**Computed minimum direct gap and ionisation energy across films that contain indium**

We report the minimum direct gap and ionisation energy of 11 films that contain indium. The values were obtained from PBE+D3 calculations in VASP 6.6.1. Structural relaxation was carried out earlier with a separate method, PBEsol.

| crystal | crystal structure | film | minimum direct gap (eV) | ionisation energy (eV) |
|---|---|---|---|---|
| GaInO3(0001) | R-3 | 18.8 Å | 1.752 | 6.163 |
| AlIn4As3P2(100) | I-4m2 | 8.4 Å | 1.159 | 5.055 |
| In2AsP(11-20) | R3m | 8.5 Å | 1.098 | 5.042 |
| AlInS3(11-20) | R3c | 12.6 Å | 1.097 | 6.113 |
| AlGaInN3(100) | P2_1 | 14.7 Å | 1.472 | 5.505 |
| AlGaInSb3(100) | Imm2 | 4.4 Å | 0.922 | 4.810 |
| InN(110) | zinc blende | 14.1 Å | 0.330 | 5.182 |
| InCu3O2(0001) | R-3m | 13.0 Å | 0.296 | 4.278 |
| AlIn2Sb2As(11-20) | P3m1 | 8.9 Å | 0.948 | 4.789 |
| InAuTe2(11-20) | R3m | 9.1 Å | 0.797 | 4.987 |
| In2CdSe4(101) | I-42m | 5.2 Å | 1.600 | 6.177 |

In most cases, the crystals with the larger minimum direct gap also have the higher ionisation energy. The tendency does not hold for AlIn2Sb2As(11-20) and InN(110). Although AlIn2Sb2As(11-20) has a larger minimum direct gap, 0.948 eV compared with 0.330 eV, its ionisation energy of 4.789 eV is lower than the 5.182 eV of InN(110). The minimum direct gap is largest for GaInO3(0001) and smallest for InCu3O2(0001).